For 15 crystals of three elements, the minimum optical phonon frequency, formation energy, Young's modulus and bulk modulus given below were obtained from SevenNet-l3i5 calculations performed in SevenNet.

\begin{tabular}{lrrrr}
\hline
crystal & min. optical phonon at Γ (cm⁻¹) & formation energy (eV/atom) & Young's modulus (GPa) & bulk modulus (GPa) \\
\hline
WMoN2 (Pmc2\_1) & 72.27 & -0.34 & 293.15 & 332 \\
Ti3NbN4 (P4/mmm) & 110.66 & -1.55 & 312.18 & 296 \\
MnCoB2 (Pmn2\_1) & 173.41 & -0.43 & 275.57 & 270 \\
CoNiRu2 (Cm) & 85.59 & 0.16 & 184.44 & 226 \\
FeNiPt (P3m1) & 47.34 & 0.14 & 154.66 & 200 \\
PdPtGe (P-62m) & 50.42 & -0.50 & 61.93 & 158 \\
Sc2AlN3 (R3) & 146.18 & -1.57 & 161.45 & 154 \\
HfTa2Ge6 (C222) & 96.15 & -0.31 & 183.03 & 131 \\
Ag3Pd3Sn2 (Pmm2) & 47.38 & -0.29 & 67.61 & 114 \\
TiSiO4 (P6\_3mc) & 16.19 & -2.91 & 67.56 & 105 \\
NiCuSn2 (Pmma) & 22.58 & -0.13 & 53.16 & 93 \\
Pd3Bi2O2 (R-3m) & -54.68 & -0.24 & 60.08 & 86 \\
CrCoTe2 (P-3m1) & -55.09 & -0.08 & 82.99 & 83 \\
Sr2CaF6 (Immm) & 107.98 & -3.97 & 83.81 & 74 \\
La2AsO2 (I4/mmm) & 84.05 & -2.71 & 70.86 & 54 \\
\hline
\end{tabular}

With 173.41 cm⁻¹, MnCoB2 shows the highest minimum optical phonon frequency of the crystals listed, whereas CrCoTe2 shows the lowest minimum optical phonon frequency, -55.09 cm⁻¹. Across the table, minimum optical phonon frequency and Young's modulus tend to increase together: crystals with a higher minimum optical phonon frequency mostly have a higher Young's modulus. Comparing PdPtGe with CrCoTe2 gives a counterexample. The minimum optical phonon frequency of PdPtGe (50.42 cm⁻¹) exceeds that of CrCoTe2 (-55.09 cm⁻¹), while the Young's modulus of PdPtGe (61.93 GPa) is lower than that of CrCoTe2 (82.99 GPa). For the 3 crystals that contain palladium, the minimum optical phonon frequency averages 14.37 cm⁻¹. The other crystals average 75.61 cm⁻¹. For CoNiRu2 and La2AsO2, the minimum optical phonon frequency is almost the same (85.59 cm⁻¹ versus 84.05 cm⁻¹), whereas the Young's modulus differs distinctly (184.44 GPa versus 70.86 GPa). The phonon frequencies in the table follow the usual convention: an imaginary frequency is reported as a negative number. A structure with such a frequency is not stable in this form.